### Crystals that contain gold: mean nearest-neighbour distance and density of states at the Fermi level

Mean nearest-neighbour distance and density of states at the Fermi level, calculated with PBEsol in VASP 6.6.1, for 18 crystals that contain gold. Values are below.

\begin{tabular}{lrrr}
\hline
crystal & structure & mean nearest-neighbour distance (Å) & DOS at the Fermi level (states/eV per atom) \\
\hline
AuSi4 & Ccce & 2.451 & 0.40 \\
LaAuSn & P6\_3mc & 2.920 & 0.12 \\
BaAu5 & P6/mmm & 2.886 & 0.50 \\
SmAuSn & P6\_3mc & 2.898 & 4.16 \\
KAu5 & P6/mmm & 2.855 & 0.24 \\
In2Au & CdI2 type & 2.817 & 0.34 \\
Cd2AgAu & Pmm2 & 2.878 & 0.25 \\
DyAuSn & P6\_3mc & 2.850 & 2.70 \\
ZnAu2SnTe4 & I-42m & 2.688 & 0.20 \\
NaAu5 & P6/mmm & 2.838 & 0.23 \\
LuAuSn & P6\_3mc & 2.808 & 0.15 \\
AuBi4 & P4/nbm & 3.002 & 0.69 \\
AuSn & P6\_3/mmc & 2.734 & 0.42 \\
Mg2AgAu & P4/mmm & 2.828 & 0.27 \\
AgAu7 & Pmmm & 2.873 & 0.29 \\
Au2HgN & P4/mmm & 2.196 & 0.21 \\
Hf3Ti3Al2Au & Amm2 & 2.751 & 0.89 \\
RbAu5 & P6/mmm & 2.864 & 0.22 \\
\hline
\end{tabular}

Mean nearest-neighbour distance shows no clear dependence on density of states at the Fermi level in these rows.